Here you find 13 point defects in crystals that contain titanium, each with its defect formation energy, density of states near the Fermi level and outward shift of the neighbours. These numbers come from rev-vdW-DF2 calculations run in VASP.

```
crystal     crystal structure                                                defect  defect formation energy (eV)  DOS within 0.4 eV of the Fermi level (states/eV per atom)  mean outward shift of neighbours (Å)
HfTiSe4                 P-3m1                          Hf vacancy, cell of 23 atoms                           6.6                                                       0.52                                -0.026
TiPtSe2S2               P-3m1                   Pt-on-Ti antisite, cell of 24 atoms                           3.5                                                       0.36                                -0.016
TiMo3S8                 P-6m2             S vacancy (site 4 of 4), cell of 35 atoms                           3.3                                                       0.20                                 0.006
Ti2SeSO                 P-6m2            Ti vacancy (3-fold site), cell of 29 atoms                           2.6                                                       0.48                                 0.417
HfTiSe2S2                P2/m                          Se vacancy, cell of 23 atoms                           2.5                                                       0.48                                 0.303
TiTe2               CdI2 type                          Te vacancy, cell of 26 atoms                           2.3                                                       0.65                                 0.294
TiMo3Se4S4               Pmm2  Se vacancy (next to 1 Mo and 2 Ti), cell of 23 atoms                           1.8                                                       0.23                                 0.178
TiSnTe2Se2                 Pm  Se vacancy (next to 2 Sn and 1 Ti), cell of 23 atoms                           1.1                                                       0.52                                -0.037
Hf2TiSe6                 C2/m                   Ti-on-Hf antisite, cell of 27 atoms                           0.6                                                       0.27                                -0.073
TiMoSeS3                 P3m1      Se-on-S antisite (site 1 of 6), cell of 36 atoms                           0.5                                                       0.28                                 0.053
TiMoTe2Se2               P3m1    Te-on-Se antisite (next to 3 Mo), cell of 24 atoms                           0.5                                                       0.46                                 0.054
TiWMo2Te8                Pmm2     Ti-on-Mo antisite (site 1 of 2), cell of 24 atoms                          -0.6                                                       0.66                                 0.010
TiMoTe2S2                P3m1                   Ti-on-Mo antisite, cell of 24 atoms                          -1.0                                                       0.66                                -0.005
```

There is no clear connection between the outward shift of the neighbours and the defect formation energy of these crystals. The largest outward shift of the neighbours in the table belongs to the Ti vacancy in Ti2SeSO, with 0.417 Å, and the smallest to the Ti-on-Hf antisite in Hf2TiSe6, with -0.073 Å. The defects are neutral, and their energies are given for atoms exchanged with the pure elements.